## Mean nearest-neighbour distance, formation energy and density of crystals that contain gold

For this exercise we computed the mean nearest-neighbour distance, formation energy and density of 10 crystals that contain gold with optPBE-vdW, using VASP, and collected the results in the following table. Only the mean atomic mass stands apart here, as it is obtained from the formula and not from the calculations.

| crystal | mean nearest-neighbour distance (Å) | formation energy (eV/atom) | mean atomic mass (u) | density (g/cm³) |
|---|---|---|---|---|
| Au3Pt (P-6m2) | 2.89 | 0.02 | 196 | 18.5 |
| TiAuPd (Cmme) | 2.70 | -0.57 | 117 | 11.8 |
| LaGaAu2O4 (C2/m) | 2.05 | -1.73 | 83 | 8.5 |
| LaAlAu2O4 (C2/m) | 2.02 | -2.08 | 78 | 8.4 |
| SrAuO2 (P4/mmm) | 2.29 | -1.64 | 79 | 8.4 |
| CuAuO2 (R-3m) | 1.92 | -0.19 | 73 | 8.2 |
| ZnAu2GeTe4 (I-4) | 2.72 | -0.11 | 130 | 6.9 |
| ZnAgAuGeTe4 (P2) | 2.71 | -0.13 | 119 | 6.2 |
| ZnAgAuGeTe4 (I-4) | 2.72 | -0.13 | 119 | 6.2 |
| Au2C2SN2O (Pm) | 1.46 | 0.02 | 62 | 5.3 |

On the whole, the mean atomic mass rises along with the mean nearest-neighbour distance: where the mean nearest-neighbour distance is larger, the mean atomic mass is usually higher too. Contrary to this tendency, SrAuO2 has a larger mean nearest-neighbour distance than LaGaAu2O4 (2.29 Å against 2.05 Å), while its mean atomic mass is lower (79 u against 83 u). Of all the crystals here, Au3Pt has the largest mean nearest-neighbour distance (2.89 Å), while Au2C2SN2O has the smallest (1.46 Å).